Crystals of three elements: basal-plane product of resistivity and mean free path, density of states near the Fermi level and Drude plasma energy

Take 14 crystals of three elements. Their basal-plane product of resistivity and mean free path, density of states near the Fermi level and Drude plasma energy were worked out with r2SCAN in VASP, and that is what the table shows. We didn't calculate the mean atomic mass. You can read it off the chemical formula.

```
crystal            mean atomic mass (u)  basal-plane product of resistivity and mean free path (×10⁻¹⁶ Ω m²)  DOS within 0.2 eV of the Fermi level (states/eV per atom)  Drude plasma energy (eV)
TiTa2Ru3 (P4/mmm)                118.83                                                                 9.13                                                      0.862                      5.49
TaMoC2 (R3m)                      75.23                                                                10.93                                                      0.601                      4.70
WSiC (I4mm)                       74.65                                                                 6.44                                                      0.586                      6.14
LaAl2As2 (P-3m1)                  68.54                                                                10.81                                                      0.575                      5.00
NbSiC2 (R3m)                      36.25                                                                15.37                                                      0.439                      3.75
Ta2CuRu (P4mm)                   131.63                                                                13.99                                                      0.424                      3.83
LiCd2P2 (I4/mmm)                  58.74                                                                64.83                                                      0.375                      4.35
Al4CuPt (I422)                    61.09                                                                 9.43                                                      0.363                      6.94
Zr2NbN3 (P-3m1)                   52.90                                                                 6.60                                                      0.348                      7.98
LaAl2Ge2 (P-3m1)                  67.63                                                                13.49                                                      0.347                      4.38
WGeC2 (R3m)                       70.12                                                                13.88                                                      0.331                      3.84
AlCuPt2 (I4/mmm)                 120.17                                                                14.19                                                      0.228                      6.95
NbAlC (R3m)                       43.97                                                                18.44                                                      0.190                      3.78
CaGaN (P4/nmm)                    41.27                                                                18.62                                                      0.138                      4.20
```

Looking across the table, a larger basal-plane product of resistivity and mean free path tends to come with a lower Drude plasma energy. Compare AlCuPt2 with TaMoC2. The basal-plane product of resistivity and mean free path is larger for AlCuPt2 (14.19 ×10⁻¹⁶ Ω m² against 10.93 ×10⁻¹⁶ Ω m²), but the Drude plasma energy of AlCuPt2 is higher (6.95 eV against 4.70 eV). With basal-plane products of resistivity and mean free path of 13.99 ×10⁻¹⁶ Ω m² and 14.19 ×10⁻¹⁶ Ω m², Ta2CuRu and AlCuPt2 are practically level, while their Drude plasma energies, 3.83 eV and 6.95 eV, differ clearly.